### Computed distance to the site's neighbours, change in volume per atom and density of states near the Fermi level for a set of point defects in crystals that contain nitrogen

The following table lists 9 point defects in crystals that contain nitrogen together with their distance to the site's neighbours, change in volume per atom and density of states near the Fermi level, values that were obtained from PBEsol calculations carried out in the unnamed code.

```
crystal,crystal structure,defect,mean distance to neighbours (Å),change in volume (%),DOS within 0.4 eV of the Fermi level (states/eV per atom)
VMoN2,P-6m2,"Sb-doped, cell of 36 atoms",2.247,3.4,0.48
MoN,P6_3mc,"Ag-doped, cell of 32 atoms",2.293,1.4,0.44
Zr4HfN4,I4/m,"Bi-doped, cell of 36 atoms",2.460,1.6,0.37
Hf3TiN4,C2/m,"O-doped, cell of 48 atoms",2.293,0.1,0.36
Hf2TiN3,P2_1/m,12.5% Zr,2.256,0.3,0.36
ZrN,rock salt,"In-doped, cell of 32 atoms",2.284,0.5,0.30
ZrHfN2,P-6m2,5.56% C,2.263,0.4,0.25
HfN,NiAs type,"C-doped, cell of 48 atoms",2.249,0.3,0.24
NbN,WC type,5.56% Mo,2.194,-0.4,0.11
```

Of all the crystals listed, Sb-doped VMoN2 shows the largest change in volume per atom (3.4 %), while the smallest change in volume per atom belongs to NbN with 5.56% Mo (-0.4 %). There is a general tendency for the density of states near the Fermi level to increase along with the change in volume per atom: a larger change in volume per atom usually goes together with a higher density of states near the Fermi level. An exception can be seen in ZrHfN2 with 5.56% C compared with O-doped Hf3TiN4, since ZrHfN2 with 5.56% C has a larger change in volume per atom (0.4 % as opposed to 0.1 %) but a lower density of states near the Fermi level (0.25 states/eV per atom as opposed to 0.36 states/eV per atom).